**Crystals that contain titanium: calculated net spin moments per atom**

For 7 crystals that contain titanium, the net spin moments per atom were calculated with PBE using FLEUR MaX-R8.1, and the values are given below. The mean atomic mass is included for reference and follows from the formula rather than from the calculations.

\begin{tabular}{lrr}
\hline
crystal & mean atomic mass (u) & net moment per atom (μB) \\
\hline
Zr2TiGe (Heusler) & 75.7 & 0.000 \\
LaTiBi2O6 (P3m1) & 70.1 & 0.095 \\
TiRuPb2O6 (I4/m) & 65.9 & 0.200 \\
TiNbCo4 (F-43m) & 62.8 & 0.228 \\
TiNbV2O8 (Cmmm) & 30.9 & 0.250 \\
ZrTi2Cr2N5 (R3m) & 36.1 & 0.431 \\
TiAl2Co4W (P4/mmm) & 65.2 & 0.484 \\
\hline
\end{tabular}

- The smallest net spin moment per atom was calculated for Zr2TiGe and the largest for TiAl2Co4W, with values of 0.000 μB and 0.484 μB respectively.
- Crystals with a larger net spin moment per atom tend to have a lower mean atomic mass.
- An exception is found in TiAl2Co4W and TiNbV2O8: the net spin moment per atom of TiAl2Co4W is larger (0.484 μB against 0.250 μB), yet its mean atomic mass is higher (65.2 u against 30.9 u).